Electron affinity and ionisation energy for a set of sheets that contain molybdenum

Below are calculated values of the electron affinity and ionisation energy for 8 sheets that contain molybdenum. The method is HSE06, and the program is VASP. The crystal structures had been relaxed with PBE+D3(BJ) before these calculations.

| crystal | form | electron affinity (eV) | ionisation energy (eV) |
|---|---|---|---|
| MoTeS | 2 layers | 4.93 | 6.27 |
| MoSeS | 2 layers | 4.43 | 6.21 |
| MoS2 | turned 180°, S over Mo | 4.02 | 5.85 |
| WMoS4 | 2 layers | 3.96 | 5.78 |
| WMoSe4 | single layer | 3.52 | 5.60 |
| MoTe4Br | single layer | 3.95 | 5.57 |
| MoSe2 | turned 180°, Se over a hollow | 3.76 | 5.49 |
| MoTeSe | single layer | 3.50 | 5.35 |

As a tendency, the electron affinity is larger in crystals whose ionisation energy is higher. This does not hold for every pair. Compare WMoSe4 with MoTe4Br. The ionisation energy is higher for WMoSe4 (5.60 eV) than for MoTe4Br (5.57 eV). Still, the electron affinity of WMoSe4 is smaller, at 3.52 eV against 3.95 eV. The ionisation energy is highest for MoTeS, with 6.27 eV. It is lowest for MoTeSe, with 5.35 eV. The ionisation energy averages 6.03 eV over the 4 crystals that contain sulfur. Over the rest it averages 5.50 eV.